Calculated density of states near the Fermi level and net spin moment per atom are given for 7 films with (110) faces. The calculations were done with vdW-DF in SIESTA 5.4.2. For the structures, an earlier relaxation with PBEsol was used.

| crystal | crystal structure | film | DOS within 0.2 eV of the Fermi level (states/eV per atom) | net moment per atom (μB) |
|---|---|---|---|---|
| Al2FeNi3(110) | – | 12 Å, Fe at the surface | 0.7 | 0.6 |
| CoSi(110) | CsCl type | 7.8 Å | 0.7 | 0.1 |
| Fe3Co2Ni(110) | P4/mmm | 8.0 Å | 0.7 | 2.1 |
| Fe2PdPt(110) | Pmmm | 6.5 Å | 0.8 | 1.7 |
| FeNi(110) | P4/mmm | 10.5 Å | 0.9 | 1.7 |
| AlFeNi2(110) | – | 8 Å, Fe at the surface | 0.9 | 0.9 |
| CoNiB(110) | Fmmm | 7.1 Å | 1.0 | 0.3 |

The net spin moment per atom ranges from 0.1 μB for CoSi(110) to 2.1 μB for Fe3Co2Ni(110). No clear tendency links the net spin moment per atom to the density of states near the Fermi level in these data.